For 7 sheets that contain tungsten, the table gives the band gap and ionisation energy. These are calculated values, obtained with LDA in ABINIT 10.8.3. All calculations start from structures relaxed with PBE+D3(BJ).

```
crystal          form  band gap (eV)  ionisation energy (eV)
WS2          3 layers          1.070                   5.369
WMoO4    single layer          1.138                   6.886
WSeS         2 layers          1.313                   5.846
WO2      single layer          1.411                   6.776
WSe2     single layer          1.615                   5.360
WMo2S6   single layer          1.715                   6.087
WMoS4    single layer          1.783                   6.049
```

The ionisation energy is highest for WMoO4, with 6.886 eV, and lowest for WSe2, with 5.360 eV. In this table there is no clear relation between the band gap and the ionisation energy.